# On the effective electron mass, band gap and density of crystals of space group P1 that contain selenium

The table lists the effective electron mass, band gap and density of 12 crystals of space group P1 that contain selenium, calculated with r2SCAN in the unnamed plane-wave code.

```
crystal         electron mass (mₑ)  band gap (eV)  density (g/cm³)
ZnAg2GeTe2Se2                 0.08          0.544              5.8
AlGaIn2Se3S3                  0.08          0.748              5.0
MgZnCd6Hg2Se10                0.08          0.837              5.8
Ga2CuAgTe2SeS                 0.10          0.678              5.6
Zn3Cd8HgSe10S2                0.10          1.096              5.6
Zn4Cd8Te4Se5S3                0.12          1.153              5.4
BeCu2GeTeSe3                  0.25          0.382              5.5
Mg4Se3S5                      0.26          0.763              3.1
Ge3Se5O                       0.63          1.345              4.5
ScAlCu2SeS3                   0.86          1.757              3.8
Si2Sn2Se7S                    0.86          2.027              4.2
Li8SeS3O16                    1.49          5.584              2.4
```

With 5.584 eV, Li8SeS3O16 has the largest band gap of all, while the band gap of BeCu2GeTeSe3, 0.382 eV, is the smallest in the table. Crystals with a larger effective electron mass tend to have a larger band gap as well, though not without exception. BeCu2GeTeSe3 and MgZnCd6Hg2Se10 depart from this pattern. The effective electron mass is larger for BeCu2GeTeSe3 (0.25 mₑ) than for MgZnCd6Hg2Se10 (0.08 mₑ), yet the band gap of BeCu2GeTeSe3, at 0.382 eV, is smaller than the 0.837 eV found for MgZnCd6Hg2Se10.